### A look at the lattice parameter a and band gap of crystals with the fluorite structure

What follows is a table of lattice parameter a and band gap for 14 crystals with the fluorite structure, all of it calculated with PBEsol in the unnamed code.

| crystal | a (Å) | band gap (eV) |
|---|---|---|
| HfSi2 | 6.183 | 0.0 |
| MoS2 | 5.853 | 0.0 |
| ZrS2 | 6.189 | 0.0 |
| NiSi2 | 5.390 | 0.0 |
| HfGe2 | 6.357 | 0.0 |
| CoSi2 | 5.312 | 0.0 |
| PbO2 | 5.331 | 0.0 |
| ZrSe2 | 6.508 | 0.0 |
| CeO2 | 5.398 | 2.0 |
| ZrO2 | 5.064 | 3.3 |
| HfO2 | 5.045 | 3.7 |
| PbF2 | 5.899 | 4.3 |
| SrCl2 | 6.908 | 5.2 |
| CaF2 | 5.420 | 7.2 |

Of all the crystals in the table, SrCl2 has the largest lattice parameter a, 6.908 Å. The smallest lattice parameter a, 5.045 Å, belongs to HfO2. In this table I find no clear connection between the lattice parameter a and the band gap. I find NiSi2 and CaF2 close in lattice parameter a (5.390 Å and 5.420 Å) but well apart in band gap (0.0 eV and 7.2 eV). The lattice parameter a increases step by step as one element moves down its group: ZrO2 5.064 Å, ZrS2 6.189 Å, ZrSe2 6.508 Å.